The following values of the lattice parameter c and mean nearest-neighbour distance refer to 9 crystals of space group C2/m and were obtained from LDA+U calculations performed with VASP.

```
crystal      c (Å)  mean nearest-neighbour distance (Å)
Al2GaCu3S6  7.0535                               2.1707
LaAlAg2O4   5.8929                               1.9967
AlGa2Cu3S6  7.0665                               2.1723
LaAlAu2O4   5.9607                               1.9818
Sc2Ti2O7    5.1801                               1.8811
Sc2Ti2S7    6.2705                               2.3396
Sc2Ti2Se7   6.5423                               2.4652
Li2LaAlO4   5.7922                               1.8833
LaAlCu2O4   5.8855                               1.8648
```

A tendency can be seen for the lattice parameter c to be larger in those crystals whose mean nearest-neighbour distance is larger. One departure from this pattern concerns Sc2Ti2S7 and Al2GaCu3S6. The mean nearest-neighbour distance of Sc2Ti2S7 is larger (2.3396 Å against 2.1707 Å), while its lattice parameter c is smaller (6.2705 Å against 7.0535 Å). Going down the group in the series Sc2Ti2O7 5.1801 Å, Sc2Ti2S7 6.2705 Å, Sc2Ti2Se7 6.5423 Å, the lattice parameter c rises at each step.